### Outward shift of the neighbours, maximum shift of a host atom and defect formation energy across a set of gallium vacancies

Each row of the table is one of 20 gallium vacancies, and the columns give the outward shift of the neighbours, maximum shift of a host atom and defect formation energy. These values were obtained by calculation with PET-OMat-S+D3(BJ) in UPET.

```json
[
  {"crystal": "Ga2In2TeSe3", "crystal structure": "P3m1", "defect": "Ga vacancy (site 2 of 2), −3% biaxial strain in the (0001) plane, cell of 31 atoms", "mean outward shift of neighbours (Å)": -0.589, "max. shift of a host atom (Å)": 1.237, "defect formation energy (eV)": 1.88},
  {"crystal": "GaInSe2", "crystal structure": "R3m", "defect": "Ga vacancy, cell of 27 atoms", "mean outward shift of neighbours (Å)": -0.571, "max. shift of a host atom (Å)": 1.229, "defect formation energy (eV)": 1.61},
  {"crystal": "KGa3", "crystal structure": "I-4m2", "defect": "Ga vacancy (4-fold site), cell of 23 atoms", "mean outward shift of neighbours (Å)": -0.560, "max. shift of a host atom (Å)": 0.564, "defect formation energy (eV)": 0.71},
  {"crystal": "Ga3InTe4", "crystal structure": "P3m1", "defect": "Ga vacancy (site 2 of 3), cell of 31 atoms", "mean outward shift of neighbours (Å)": -0.531, "max. shift of a host atom (Å)": 1.274, "defect formation energy (eV)": 1.82},
  {"crystal": "Ga8Te3Se3S2", "crystal structure": "P3m1", "defect": "Ga vacancy (site 2 of 8), cell of 47 atoms", "mean outward shift of neighbours (Å)": -0.520, "max. shift of a host atom (Å)": 0.958, "defect formation energy (eV)": 1.62},
  {"crystal": "Ga5SbAsP3", "crystal structure": "R3m", "defect": "Ga vacancy (site 5 of 5), cell of 29 atoms", "mean outward shift of neighbours (Å)": -0.516, "max. shift of a host atom (Å)": 2.083, "defect formation energy (eV)": 1.34},
  {"crystal": "Ga3InSe4", "crystal structure": "P3m1", "defect": "Ga vacancy (site 1 of 3), −1% biaxial strain in the (0001) plane, cell of 31 atoms", "mean outward shift of neighbours (Å)": -0.472, "max. shift of a host atom (Å)": 0.869, "defect formation energy (eV)": 2.32},
  {"crystal": "GaInSb2", "crystal structure": "P-4m2", "defect": "Ga vacancy (site 1 of 2), cell of 23 atoms", "mean outward shift of neighbours (Å)": -0.406, "max. shift of a host atom (Å)": 0.499, "defect formation energy (eV)": 1.96},
  {"crystal": "AlGaInP3", "crystal structure": "C2", "defect": "Ga vacancy (site 1 of 2), cell of 35 atoms", "mean outward shift of neighbours (Å)": -0.314, "max. shift of a host atom (Å)": 0.696, "defect formation energy (eV)": 4.20},
  {"crystal": "Ga5BAs6", "crystal structure": "Pmm2", "defect": "Ga vacancy (site 2 of 3), cell of 23 atoms", "mean outward shift of neighbours (Å)": -0.266, "max. shift of a host atom (Å)": 0.327, "defect formation energy (eV)": 2.77},
  {"crystal": "GaAlAs2", "crystal structure": "Cm", "defect": "Ga vacancy (site 2 of 3), cell of 35 atoms", "mean outward shift of neighbours (Å)": -0.255, "max. shift of a host atom (Å)": 0.301, "defect formation energy (eV)": 3.34},
  {"crystal": "Al3Ga2As2P3", "crystal structure": "Cm", "defect": "Ga vacancy (next to 2 As and 2 P), cell of 29 atoms", "mean outward shift of neighbours (Å)": -0.247, "max. shift of a host atom (Å)": 0.308, "defect formation energy (eV)": 3.97},
  {"crystal": "AlGa5As6", "crystal structure": "P3m1", "defect": "Ga vacancy (site 1 of 5), cell of 47 atoms", "mean outward shift of neighbours (Å)": -0.238, "max. shift of a host atom (Å)": 0.381, "defect formation energy (eV)": 2.87},
  {"crystal": "GaIn2P3", "crystal structure": "P3m1", "defect": "Ga vacancy, cell of 23 atoms", "mean outward shift of neighbours (Å)": -0.154, "max. shift of a host atom (Å)": 0.554, "defect formation energy (eV)": 4.14},
  {"crystal": "Ga2TeSe", "crystal structure": "P-6m2", "defect": "Ga vacancy (next to 1 Ga and 3 Se), cell of 31 atoms", "mean outward shift of neighbours (Å)": -0.062, "max. shift of a host atom (Å)": 0.480, "defect formation energy (eV)": 2.47},
  {"crystal": "Sc3GaO6", "crystal structure": "R-3", "defect": "Ga vacancy, cell of 39 atoms", "mean outward shift of neighbours (Å)": 0.115, "max. shift of a host atom (Å)": 0.133, "defect formation energy (eV)": 9.70},
  {"crystal": "Sc3Ga2InN6", "crystal structure": "P3m1", "defect": "Ga vacancy (site 1 of 2), cell of 47 atoms", "mean outward shift of neighbours (Å)": 0.116, "max. shift of a host atom (Å)": 0.142, "defect formation energy (eV)": 5.16},
  {"crystal": "GaN", "crystal structure": "zinc blende", "defect": "Ga vacancy, cell of 31 atoms", "mean outward shift of neighbours (Å)": 0.187, "max. shift of a host atom (Å)": 0.187, "defect formation energy (eV)": 7.71},
  {"crystal": "Ga5In3N8", "crystal structure": "P3m1", "defect": "Ga vacancy (site 1 of 5), cell of 47 atoms", "mean outward shift of neighbours (Å)": 0.299, "max. shift of a host atom (Å)": 0.347, "defect formation energy (eV)": 6.94},
  {"crystal": "GaIn2N3", "crystal structure": "P3m1", "defect": "Ga vacancy (site 1 of 2), cell of 35 atoms", "mean outward shift of neighbours (Å)": 0.470, "max. shift of a host atom (Å)": 0.620, "defect formation energy (eV)": 6.40}
]
```

For defect formation energy, the table runs from 0.71 eV for the Ga vacancy in KGa3 up to 9.70 eV for the Ga vacancy in Sc3GaO6. Sort the rows by outward shift of the neighbours and the defect formation energy mostly climbs along with it, so a larger outward shift of the neighbours usually means a higher defect formation energy. The Ga vacancy in Ga2TeSe and the Ga vacancy in AlGaInP3 run against this tendency. The Ga vacancy in Ga2TeSe has the larger outward shift of the neighbours of the two (-0.062 Å and -0.314 Å), while its defect formation energy is lower (2.47 eV and 4.20 eV). Splitting the table helps here. Crystals that contain nitrogen, 4 in all, average 6.55 eV in defect formation energy, and the rest average 2.92 eV. These are neutral defects. Their energies are for exchanging atoms with the pure elements.